**Young's modulus and elastic constant C11 of crystals of space group R3m**

The following Young's modulus and elastic constant C11 values were obtained from SevenNet calculations with SevenNet-l3i5. The set comprised 11 crystals of space group R3m.

| crystal | Young's modulus (GPa) | C11 (GPa) |
|---|---|---|
| MgSc2O4 | 151.9 | 242 |
| Ga5As2P3 | 89.7 | 121 |
| HfMoSiC | 185.6 | 267 |
| Zr2GaNi8Ag | 142.5 | 274 |
| TaNb3Co8 | 194.9 | 335 |
| CdSnSeS | 49.2 | 80 |
| Al5As2P3 | 95.9 | 140 |
| HfTi4V2N7 | 297.4 | 458 |
| CrMoSiC | 126.4 | 233 |
| In5As2P3 | 71.1 | 93 |
| Al3Ga2N5 | 259.8 | 359 |

In most cases, the crystals with the higher Young's modulus also showed the higher elastic constant C11. MgSc2O4 and Zr2GaNi8Ag went against this trend. MgSc2O4 had the higher Young's modulus of the two (151.9 GPa against 142.5 GPa), yet its elastic constant C11 was lower: 242 GPa against 274 GPa. The elastic constant C11 decreased at every step down the group: Al5As2P3 140 GPa, Ga5As2P3 121 GPa, In5As2P3 93 GPa.